### Computed minimum optical phonon frequency, maximum zone-centre phonon frequency without LO shift and mean nearest-neighbour distance of selected crystals that contain silicon

For 11 crystals that contain silicon, the minimum optical phonon frequency, maximum zone-centre phonon frequency without LO shift and mean nearest-neighbour distance were computed with PET-OMat-S, using UPET. The results are given in the table.

```
crystal	structure	min. optical phonon at Γ (cm⁻¹)	max. phonon at Γ, no LO shift (cm⁻¹)	mean nearest-neighbour distance (Å)
Pd4Ir4Si7Ge	Pm	59.11	408.41	2.43
CoPdRu2Si8	P2/m	19.17	373.64	2.38
GdNi2Si3	P6/mmm	120.15	440.86	2.50
HfMo2SiO8	I-4	73.91	773.52	1.89
Nb2SiN3	P-3m1	64.28	702.61	2.07
LaNi2SiSn	I4mm	26.92	327.02	2.53
Al4SiGeS10	Pmn2_1	-52.06	565.17	2.22
WMo2Si6	C222	156.60	413.74	2.56
ZrTiSi	P4/nmm	130.96	331.61	2.72
CoPtRuSi6	I4mm	86.98	359.63	2.38
Mn4Co2SiGe	P-4m2	148.82	333.76	2.45
```

The mean nearest-neighbour distance is largest for ZrTiSi (2.72 Å) and smallest for HfMo2SiO8 (1.89 Å). The maximum zone-centre phonon frequency without LO shift and the mean nearest-neighbour distance tend to move in opposite directions here: a higher maximum zone-centre phonon frequency without LO shift usually comes with a smaller mean nearest-neighbour distance. The trend does not hold for GdNi2Si3 and CoPtRuSi6. The maximum zone-centre phonon frequency without LO shift is 440.86 cm⁻¹ for GdNi2Si3 and 359.63 cm⁻¹ for CoPtRuSi6, while the mean nearest-neighbour distance is 2.50 Å and 2.38 Å respectively, so the mean nearest-neighbour distance of GdNi2Si3 is larger. Some entries in the phonon table are negative. Read these as imaginary frequencies, which tell us that the structure in its present form is not stable. A word of caution: calculations like these cannot show whether all of these crystals can be made, and a few of them exist only on paper.